Listed below are the surface energy and minimum direct gap of 7 films that contain barium, as calculated with r2SCAN in VASP 6.6.1.

```
crystal       crystal structure    film  surface energy (J/m²)  minimum direct gap (eV)
Ba2Si(111)         antifluorite   4.6 Å                  0.339                     0.95
BaClF(100)               P4/nmm   4.4 Å                  0.403                     6.39
BaWO4(110)             I4_1/amd  11.3 Å                  0.443                     4.68
BaCl2(001)                 Pnma  18.7 Å                  0.314                     5.71
BaTeS2(100)             P-42_1m   7.2 Å                  0.288                     1.82
BaZn2P2(100)             I4/mmm   5.9 Å                  0.978                     0.31
CsBaI3(100)                Pnma   9.1 Å                  0.125                     4.17
```

For the crystals considered here, minimum direct gap and surface energy vary largely independently of each other. Values of the surface energy range from 0.125 J/m² for CsBaI3(100) to 0.978 J/m² for BaZn2P2(100).